We calculated the volume per atom, density and minimum direct gap of 12 crystals that contain gallium with LDA, using VASP. The results are given in the table. The mean atomic mass follows directly from the formula and was not calculated.

```
crystal            mean atomic mass (u)  volume per atom (Å³)  density (g/cm³)  minimum direct gap (eV)
GaInSe2 (R3m)                     85.62                 25.59              5.6                    0.277
Ga6Sb2As3P (Pmm2)                 76.47                 23.45              5.4                    0.224
GaBSbAs (R3m)                     69.30                 18.98              6.1                    0.817
Ga2AsP (P-4m2)                    61.34                 20.82              4.9                    1.113
Ga2InP3 (Imm2)                    57.86                 21.23              4.5                    1.268
Ga3AsP2 (Imm2)                    57.67                 20.40              4.7                    1.385
Ga6AsP5 (P-4m2)                   54.01                 20.02              4.5                    1.335
Sc2Ga2InN5 (R-3m)                 41.42                 10.48              6.6                    1.326
GaCuO2 (P6_3/mmc)                 41.32                 10.61              6.5                    1.885
YScGa2N4 (P4mm)                   41.17                 11.12              6.1                    0.327
Sc2GaN3 (Immm)                    33.61                 10.41              5.4                    1.603
GaPO4 (P3_121)                    27.45                 12.31              3.7                    4.787
```

The mean atomic mass tends to be lower in crystals whose minimum direct gap is larger. Ga3AsP2 and YScGa2N4 go against this tendency. The minimum direct gap of Ga3AsP2 is larger (1.385 eV against 0.327 eV), yet its mean atomic mass is higher (57.67 u against 41.17 u). The minimum direct gap ranges from 0.224 eV for Ga6Sb2As3P to 4.787 eV for GaPO4.